# Ionisation energy, electron affinity and minimum direct gap of films with (11-20) faces

This table gives 15 films with (11-20) faces and their ionisation energy, electron affinity and minimum direct gap. All values come from PBE+D3(BJ) calculations run in GPAW 26.7.0. The geometries come from an earlier relaxation with PBEsol.

```
crystal           crystal structure             film  ionisation energy (eV)  electron affinity (eV)  minimum direct gap (eV)
RbKCl2(11-20)                  R-3m            4.5 Å                     6.0                    1.41                    4.553
K2BrCl(11-20)                  R-3m            9.0 Å                     5.7                    1.57                    4.096
SnC(11-20)                 wurtzite  7.1 Å, H-capped                     4.7                    1.96                    2.754
Ca2BrCl3(11-20)               P-6m2           11.8 Å                     6.1                    2.01                    4.084
Ge3Sn(11-20)                    R3m  6.3 Å, H-capped                     4.5                    3.40                    1.436
GaIn2AsN2(11-20)               P3m1            3.6 Å                     5.1                    3.54                    1.653
GaAgTeSe(11-20)                P3m1            3.8 Å                     5.7                    3.90                    1.764
Al2TeC(11-20)                   R3m            9.1 Å                     4.4                    3.94                    0.616
NaBiS2(11-20)                  R-3m            6.0 Å                     4.5                    3.97                    0.519
AlInSbAs(11-20)                 R3m            8.6 Å                     4.9                    4.00                    1.089
AlGa2P2N(11-20)                P3m1            7.3 Å                     5.5                    4.12                    1.428
BaPbH6(11-20)                  R-3m           10.9 Å                     4.7                    4.38                    0.541
InAgSe2(11-20)                 P3m1            8.6 Å                     5.5                    4.64                    0.847
GaAlAs2(11-20)                  R3m            6.0 Å                     5.2                    4.93                    0.419
Al2GaAs2P(11-20)               P3m1            5.9 Å                     5.3                    5.02                    0.455
```

Crystals with a larger minimum direct gap mostly have a smaller electron affinity. The tendency does not hold for AlGa2P2N(11-20) and Al2TeC(11-20). The minimum direct gap of AlGa2P2N(11-20) is larger: 1.428 eV against 0.616 eV. But its electron affinity is larger: 4.12 eV against 3.94 eV. The 3 crystals that contain chlorine have a mean electron affinity of 1.66 eV. The others have a mean of 3.98 eV.